For 16 crystals of four elements, the following table gives the band gap, effective electron mass and effective hole mass as calculated with PBE in FLEUR. The mean atomic mass in the table is not a result of the calculations but follows from the formula.

| crystal | band gap (eV) | electron mass (mₑ) | hole mass (mₑ) | mean atomic mass (u) |
|---|---|---|---|---|
| AlGaInP3 (P3m1) | 1.006 | 0.108 | 0.24 | 50.74 |
| Sc10GaInN12 (C2/m) | 0.461 | 0.267 | 0.40 | 33.42 |
| Mg2Zn2TeS3 (Amm2) | 1.027 | 0.191 | 0.42 | 50.39 |
| YScAlN3 (P3m1) | 0.372 | 0.290 | 0.42 | 33.81 |
| ScBiSeO2 (Cmcm) | 0.951 | 0.548 | 0.49 | 72.98 |
| MgZn2CdO4 (Amm2) | 0.758 | 0.185 | 0.52 | 41.43 |
| LiAg3Br2Cl2 (P4mm) | 0.861 | 0.260 | 0.57 | 70.16 |
| ZnPbSeS (P3m1) | 0.964 | 0.143 | 0.73 | 95.90 |
| Cs2CdCl2F2 (I4/mmm) | 3.442 | 0.531 | 0.87 | 69.59 |
| Li4InAg3S4 (P-43m) | 1.026 | 0.735 | 1.24 | 49.54 |
| Na2AlGaO4 (P-3m1) | 1.314 | 0.286 | 1.35 | 25.84 |
| LaYSc2O6 (P-3m1) | 3.259 | 0.980 | 1.65 | 41.37 |
| Cs2CaHgF6 (Fm-3m) | 3.343 | 0.721 | 1.67 | 62.05 |
| TaNbAg2O6 (R-3) | 1.548 | 0.457 | 1.74 | 58.56 |
| ZrHf2SnO8 (Cmmm) | 2.718 | 0.600 | 1.92 | 57.91 |
| ScGa2BiO6 (R3) | 2.710 | 0.714 | 2.38 | 48.94 |

Crystals with a larger effective electron mass tend to have a larger effective hole mass as well, though the relation is not strict. YScAlN3 and ZnPbSeS go against this tendency: YScAlN3 has the larger effective electron mass (0.290 mₑ against 0.143 mₑ), yet its effective hole mass is smaller (0.42 mₑ against 0.73 mₑ).

ScBiSeO2 and Na2AlGaO4 form a further exception: ScBiSeO2 has the larger effective electron mass (0.548 mₑ against 0.286 mₑ), yet its effective hole mass of 0.49 mₑ is smaller than the 1.35 mₑ of Na2AlGaO4. The 3 crystals that contain zinc have a mean effective electron mass of 0.173 mₑ, the others a mean of 0.500 mₑ.